# Defect formation energy and outward shift of the neighbours for a set of point defects in crystals that contain germanium

For 11 point defects in crystals that contain germanium, the defect formation energy and outward shift of the neighbours were calculated with PET-OMat-S using UPET 0.3.1. The results are given below.

| crystal | crystal structure | defect | defect formation energy (eV) | mean outward shift of neighbours (Å) |
|---|---|---|---|---|
| Si8Ge7C | C2 | Si vacancy (site 3 of 4), cell of 31 atoms | 2.4 | 0.5 |
| Si5Ge | P3m1 | Si vacancy (site 3 of 10), cell of 47 atoms | 3.2 | 0.4 |
| Ge | P4_32_12 | Ge vacancy (site 1 of 2), cell of 23 atoms | 1.8 | 0.3 |
| Ge3Sn | P3m1 | Sn-on-Ge antisite (site 5 of 6), cell of 32 atoms | 0.2 | 0.1 |
| Si2GeC | Cmm2 | C vacancy (site 2 of 2), cell of 31 atoms | 1.5 | 0.1 |
| Hf2Ge | I4/mcm | Hf-on-Ge antisite, −2% biaxial strain in the (001) plane, cell of 24 atoms | 4.7 | 0.1 |
| SiGe2 | P3m1 | Ge-on-Si antisite (site 4 of 4), cell of 48 atoms | 0.0 | 0.0 |
| Si3Ge3N8 | Pm | N vacancy (site 3 of 8), cell of 27 atoms | 3.1 | 0.0 |
| Ge3As4 | P-43m | Ge-on-As antisite, cell of 28 atoms | 0.5 | 0.0 |
| SiGe | C2/c | Ge vacancy, cell of 63 atoms | 3.1 | −0.3 |
| Si5Ge2 | R3m | Si vacancy (site 4 of 10), cell of 41 atoms | 3.5 | −0.4 |

The defect formation energy ranges from 0.0 eV for the Ge-on-Si antisite in SiGe2 to 4.7 eV for the Hf-on-Ge antisite in Hf2Ge. No consistent relation between the defect formation energy and the outward shift of the neighbours is apparent here.

The defect energies refer to neutral defects and to exchange of atoms with the pure elements.